Calculated with PBE in GPAW 26.7.0, the band gap and effective hole mass of 8 crystals that contain tin are collected in the table below. No calculation enters the mean atomic mass, which the formula alone fixes.

\begin{tabular}{lrrr}
\hline
crystal & band gap (eV) & mean atomic mass (u) & hole mass (mₑ) \\
\hline
Sn4Se3S5 (R3m) & 0.654 & 73 & 0.759 \\
Cs2RbSn3Br9 (P-3m1) & 0.623 & 95 & 0.064 \\
HfSnS4 (Pc) & 0.396 & 71 & 0.588 \\
Mg3Sn2PbSe6 (C2/m) & 0.575 & 83 & 0.234 \\
MgCd2SnO4 (Pmm2) & 0.882 & 54 & 2.611 \\
Si4GeSnO12 (C2) & 3.671 & 28 & 3.083 \\
MoSnPbO6 (P312) & 0.908 & 58 & 0.652 \\
ZnAl6SnN8 (Pm) & 2.244 & 29 & 0.738 \\
\hline
\end{tabular}

Where the band gap is larger, the mean atomic mass is usually lower. Compare Cs2RbSn3Br9 with HfSnS4: the band gap is 0.623 eV against 0.396 eV, while the mean atomic mass is 95 u against 71 u, so Cs2RbSn3Br9 has the higher mean atomic mass despite the larger band gap.